## Data set: point defects in crystals that contain gallium and their defect formation energy, maximum shift of a host atom and outward shift of the neighbours

Each row of the table is one of 8 point defects in crystals that contain gallium. The columns give defect formation energy, maximum shift of a host atom and outward shift of the neighbours, calculated with PBEsol and the unnamed program.

| crystal | crystal structure | defect | defect formation energy (eV) | max. shift of a host atom (Å) | mean outward shift of neighbours (Å) |
|---|---|---|---|---|---|
| AlGa2InSb4 | Pmm2 | Sb vacancy (next to 2 Al and 2 Ga), cell of 31 atoms | 3.0 | 0.521 | -0.4 |
| Al4Ga2P3N3 | P3m1 | N vacancy (site 1 of 3), cell of 47 atoms | 3.7 | 0.439 | 0.0 |
| Ga2HgSe4 | I-4 | Se-on-Ga antisite (site 2 of 2), cell of 35 atoms | 3.1 | 0.308 | 0.2 |
| Ba2GaSnP | P2_1/m | Ba vacancy (3-fold site), cell of 29 atoms | 4.3 | 0.224 | 0.1 |
| LaMgGa | P-62m | La-on-Ga antisite (next to 6 La and 3 Mg), cell of 27 atoms | 2.9 | 0.195 | 0.1 |
| GaN | wurtzite | N vacancy, +2% biaxial strain in the (0001) plane, cell of 35 atoms | 2.7 | 0.116 | 0.0 |
| GaIn | CsCl type | In-on-Ga antisite, cell of 32 atoms | -0.1 | 0.095 | 0.1 |
| SrGa2NiPt | P4/nmm | Ga vacancy (4-fold site), cell of 29 atoms | 1.8 | 0.077 | 0.1 |

There is a general trend between the maximum shift of a host atom and the defect formation energy. It is not strict, but a larger maximum shift of a host atom mostly means a higher defect formation energy. An example against the trend is the Sb vacancy in AlGa2InSb4 compared with the Ba vacancy in Ba2GaSnP. With 0.521 Å against 0.224 Å, the Sb vacancy in AlGa2InSb4 has the larger maximum shift of a host atom. Its defect formation energy, however, is lower: 3.0 eV against 4.3 eV.